Status of the minimum direct gap and effective electron mass calculations for crystals that contain cadmium

I have now computed minimum direct gap and effective electron mass for 9 crystals that contain cadmium with GLLB-SC, running GPAW 26.7.0, and the results are collected in the following table. Before these calculations, the structures had been relaxed with rev-vdW-DF2. Unlike the other columns, the mean atomic mass needs no calculation beyond the formula.

| crystal | structure | minimum direct gap (eV) | electron mass (mₑ) | mean atomic mass (u) |
|---|---|---|---|---|
| CdBi4Te7 | P-3m1 | 0.71 | 0.158 | 153.46 |
| CdSn3O4 | C2/m | 1.26 | 0.776 | 66.57 |
| CdSnO2 | P4/nmm | 1.92 | 0.531 | 65.78 |
| CdSnO2 | Aem2 | 2.37 | 0.977 | 65.78 |
| CdPbBr4 | P2/m | 4.58 | 0.919 | 106.54 |
| CdMoTeO6 | P-42_1m | 4.81 | 1.835 | 47.99 |
| ZnCdBr4 | P2/m | 4.86 | 0.308 | 82.90 |
| ZnCd2F6 | Immm | 6.24 | 0.470 | 44.91 |
| CdSiCl6 | R3 | 6.33 | 0.842 | 44.15 |

Of the crystals in the table, CdSiCl6 has the largest minimum direct gap (6.33 eV) and CdBi4Te7 the smallest minimum direct gap (0.71 eV). Broadly, a crystal with a higher mean atomic mass has a smaller minimum direct gap in these results.

The trend does not hold for ZnCdBr4 and CdSnO2 (P4/nmm). Although the mean atomic mass of ZnCdBr4 is higher (82.90 u compared with 65.78 u), its minimum direct gap of 4.86 eV is larger than the 1.92 eV of CdSnO2 (P4/nmm). Another exception comes from CdPbBr4 and CdSn3O4. Although CdPbBr4 has the higher mean atomic mass of the two (106.54 u versus 66.57 u), its minimum direct gap (4.58 eV) is larger than that of CdSn3O4 (1.26 eV).